Transverse speed of sound, maximum zone-centre phonon frequency without LO shift, formation energy and bulk modulus for crystals that contain manganese

We calculated transverse speed of sound, maximum zone-centre phonon frequency without LO shift, formation energy and bulk modulus for 9 crystals that contain manganese. The method was SevenNet-0. The program was SevenNet. The results are listed below.

```
crystal              transverse speed of sound (km/s)  max. phonon at Γ, no LO shift (cm⁻¹)  formation energy (eV/atom)  bulk modulus (GPa)
Mn5In6Co (Immm)                                  1.91                                 234.3                       0.128                  61
Mn3CdGe2 (P6/mmm)                                2.40                                 294.2                       0.003                  82
MnCoNi5Ir (Pmmm)                                 2.38                                 258.9                       0.000                 193
MnCo6Pt (P4/mmm)                                 2.23                                 208.8                      -0.002                 166
MnFeNi9Pt (Amm2)                                 2.41                                 269.6                      -0.036                 195
Mn2ZnAl4Ni (Pmmm)                                2.83                                 380.6                      -0.295                 128
Ti2V2Mn2FeCo (P4mm)                              2.07                                 324.6                      -0.334                 211
MnPb3Te2Se2 (Pm)                                 1.45                                 177.9                      -0.392                  34
MnCr4FeS8 (F-43m)                                2.50                                 332.6                      -0.654                  44
```

A higher maximum zone-centre phonon frequency without LO shift tends to go with a higher transverse speed of sound. Ti2V2Mn2FeCo and MnCoNi5Ir are one exception to this. The maximum zone-centre phonon frequency without LO shift of Ti2V2Mn2FeCo is higher (324.6 cm⁻¹ against 258.9 cm⁻¹). Its transverse speed of sound is lower (2.07 km/s against 2.38 km/s).